A table of defect formation energy, outward shift of the neighbours and maximum shift of a host atom for point defects in crystals that contain lead

For 10 point defects in crystals that contain lead, the table gives the defect formation energy, outward shift of the neighbours and maximum shift of a host atom. These are calculated values, obtained with PET-MAD-S 1.6 in UPET 0.3.1.

| crystal | crystal structure | defect | defect formation energy (eV) | mean outward shift of neighbours (Å) | max. shift of a host atom (Å) |
|---|---|---|---|---|---|
| YAuPb | half-Heusler | Au-on-Y antisite, cell of 24 atoms | 3.647 | -0.057 | 0.057 |
| TaPbS2 | P6_3/mmc | S vacancy, cell of 31 atoms | 3.614 | -0.021 | 1.919 |
| CdPb3Te2Se2 | R-3m | Se-on-Pb antisite (next to 6 Se), cell of 32 atoms | 2.344 | 0.009 | 0.359 |
| Pb2TeS | R-3m | Te-on-Pb antisite, cell of 28 atoms | 2.135 | -0.001 | 0.514 |
| Au2PbP2 | Cmcm | P vacancy, cell of 29 atoms | 2.072 | -0.018 | 1.618 |
| Pb3TeSe2 | P2/m | Pb vacancy (site 4 of 4), cell of 23 atoms | 1.468 | 0.086 | 0.189 |
| Sn2Pb3SeS4 | Cm | Pb vacancy (site 3 of 3), cell of 29 atoms | 1.168 | 0.171 | 0.224 |
| PbSnS2 | R-3m | Sn vacancy, cell of 27 atoms | 0.548 | 0.167 | 0.213 |
| GePb | zinc blende | Pb-on-Ge antisite, cell of 32 atoms | 0.442 | 0.192 | 0.192 |
| HgPbTeS | R3m | Pb-on-Hg antisite, cell of 32 atoms | -0.198 | 0.118 | 0.368 |

Of all the crystals listed, the Pb-on-Ge antisite in GePb has the largest outward shift of the neighbours (0.192 Å) and the Au-on-Y antisite in YAuPb the smallest (-0.057 Å). Crystals with a larger outward shift of the neighbours mostly have a lower defect formation energy, though the trend is not strict. One exception is the Se-on-Pb antisite in CdPb3Te2Se2, with an outward shift of the neighbours of 0.009 Å and a defect formation energy of 2.344 eV, compared with the P vacancy in Au2PbP2, with an outward shift of the neighbours of -0.018 Å and a defect formation energy of 2.072 eV. Its outward shift of the neighbours is larger, but its defect formation energy is higher.

These are neutral defects, and the energies assume that atoms are exchanged with the pure elements.